Calculated maximum atomic spin moment and Fermi velocity for crystals that contain iron

This section reports calculated maximum atomic spin moment and Fermi velocity for 6 crystals that contain iron. All values come from vdW-DF2 calculations carried out in SIESTA 5.4.2. Note on method: the structures were relaxed with PBE ahead of, and independently of, the calculations reported here.

| crystal | max. spin moment of an atom (μB) | mean Fermi velocity (×10⁵ m/s) |
|---|---|---|
| FePt (P4/mmm) | 3.0 | 5.15 |
| FeRu (Cmmm) | 2.7 | 3.74 |
| FeNi (P4/mmm) | 2.7 | 4.89 |
| FeRu (CsCl type) | 2.6 | 3.50 |
| FeRu (R-3m) | 2.2 | 4.10 |
| FeMo2 (Fmmm) | 2.2 | 5.33 |

The Fermi velocity ranges from 3.50 ×10⁵ m/s for FeRu (CsCl type) up to 5.33 ×10⁵ m/s for FeMo2. In this table the Fermi velocity and the maximum atomic spin moment vary without any obvious connection to one another. The 3 crystals that contain ruthenium have a mean Fermi velocity of 3.78 ×10⁵ m/s, against 5.12 ×10⁵ m/s for the rest.